**Calculated density, density of states near the Fermi level and lattice parameter a of crystals with the cubic Laves structure**

Scope: 11 crystals with the cubic Laves structure. Quantities: density, density of states near the Fermi level and lattice parameter a. Method: PBE, run in VASP. Unlike the other columns, the mean atomic mass is fixed by the formula alone.

\begin{tabular}{lrrrr}
\hline
crystal & density (g/cm³) & mean atomic mass (u) & DOS within 0.2 eV of the Fermi level (states/eV per atom) & a (Å) \\
\hline
ZrW2 & 13.6 & 153.0 & 0.5 & 7.6574 \\
HfMo2 & 11.4 & 123.5 & 0.5 & 7.5680 \\
LuNi2 & 10.9 & 97.5 & 0.7 & 7.0910 \\
NbCo2 & 9.2 & 70.3 & 1.6 & 6.7182 \\
FeNi2 & 8.2 & 57.7 & 1.3 & 6.5503 \\
ZrNi2 & 8.2 & 69.5 & 1.0 & 6.9699 \\
LuAl2 & 6.5 & 76.3 & 0.6 & 7.7585 \\
LiAg2 & 6.2 & 74.2 & 0.3 & 7.8064 \\
ScFe2 & 6.2 & 52.2 & 0.8 & 6.9531 \\
Li2Bi & 5.8 & 74.3 & 0.5 & 7.9940 \\
SrAl2 & 3.3 & 47.2 & 0.5 & 8.2922 \\
\hline
\end{tabular}

ZrW2 has the highest density in the table, 13.6 g/cm³, and SrAl2 the lowest, 3.3 g/cm³. Most crystals with a higher density also show a higher mean atomic mass. Compare FeNi2 and Li2Bi. The density is 8.2 g/cm³ for FeNi2 and 5.8 g/cm³ for Li2Bi, and the mean atomic mass is 57.7 u for FeNi2 and 74.3 u for Li2Bi. The crystal with the higher density thus has the lower mean atomic mass, against the tendency. Li2Bi is less dense than FeNi2 because its atoms take up more room (21.285 Å³ against 11.710 Å³ per atom). Density is mean atomic mass over volume per atom, and the volume ratio exceeds the mass ratio. With PBE, volumes usually come out slightly above measured values, which makes densities slightly too low.